### Comparison of maximum shift of a host atom and outward shift of the neighbours across point defects in crystals that contain antimony

For 15 point defects in crystals that contain antimony, the maximum shift of a host atom and outward shift of the neighbours were calculated with MACE-MPA-0, using MACE, and the results are collected in the following table.

| crystal | crystal structure | defect | max. shift of a host atom (Å) | mean outward shift of neighbours (Å) |
|---|---|---|---|---|
| BiSbTe3 | – | Bi vacancy, sheet, cell of 19 atoms | 1.73 | 0.018 |
| LiTi2SbS6 | R3 | Li-on-Ti antisite (site 2 of 2), cell of 30 atoms | 0.60 | 0.134 |
| Li2TaSbO6 | R3 | Sb vacancy, cell of 39 atoms | 0.51 | 0.252 |
| Al6GaSb2As5 | R3m | Al vacancy (site 6 of 6), cell of 41 atoms | 0.35 | −0.206 |
| SnBiSbS4 | – | Sb vacancy, sheet, cell of 27 atoms | 0.29 | 0.140 |
| AlSb | wurtzite | Al vacancy, −0.75% biaxial strain in the (0001) plane, cell of 35 atoms | 0.28 | −0.270 |
| Ga3In2Sb2P3 | R3m | Sb-on-Ga antisite (next to 4 P), cell of 30 atoms | 0.25 | 0.216 |
| BaZnSnSb2 | Cmc2_1 | Sn-on-Zn antisite, cell of 30 atoms | 0.24 | 0.150 |
| GaIn2SbAs2 | P3m1 | Sb-on-Ga antisite (next to 3 As and 1 Sb), cell of 36 atoms | 0.22 | 0.185 |
| GaIn5Sb3As3 | Pm | As-on-Sb antisite (site 1 of 3), cell of 24 atoms | 0.14 | −0.113 |
| BiSb3Te2Se4 | – | Bi-on-Se antisite (site 2 of 4), sheet, cell of 20 atoms | 0.14 | −0.042 |
| SrTiNi2Sb2 | R3m | Ni-on-Sb antisite (4-fold site), cell of 24 atoms | 0.12 | −0.096 |
| In2SbAs | R3m | As-on-In antisite (next to 1 As and 3 Sb), cell of 28 atoms | 0.11 | −0.074 |
| Pb5Sb | R32 | Pb-on-Sb antisite, cell of 24 atoms | 0.06 | 0.041 |
| GaAlSb2 | P-4m2 | Al-on-Ga antisite, cell of 32 atoms | 0.01 | 0.001 |

No clear relation between the outward shift of the neighbours and the maximum shift of a host atom can be seen in this table.